# Calculated electron affinity, band gap and ionisation energy of single layers

Calculated electron affinity, band gap and ionisation energy are given below for 9 single layers. All values were obtained with HSE06@PBE using GPAW 26.7.0. These calculations start from structures that had already been relaxed with PBE.

| crystal | electron affinity (eV) | band gap (eV) | ionisation energy (eV) |
|---|---|---|---|
| GeSnO2 | 2.32 | 3.6 | 5.883 |
| GeO | 2.56 | 3.7 | 6.234 |
| AlP | 2.66 | 3.2 | 5.848 |
| AlAs | 3.58 | 2.1 | 5.659 |
| Al6Se5S | 3.62 | 2.8 | 6.373 |
| AlSb | 4.06 | 1.3 | 5.340 |
| As2S3 | 4.31 | 1.7 | 6.010 |
| S3Br | 4.92 | 0.8 | 5.736 |
| PbO2 | 7.03 | 2.3 | 9.326 |

Crystals with a larger electron affinity generally have a smaller band gap, though not without exception. The tendency does not hold for PbO2 and AlSb. Although PbO2 has a larger electron affinity (7.03 eV, against 4.06 eV for AlSb), its band gap of 2.3 eV is larger than the 1.3 eV of AlSb. Splitting the table, the 3 crystals that contain oxygen give a mean band gap of 3.2 eV, while the others give 2.0 eV.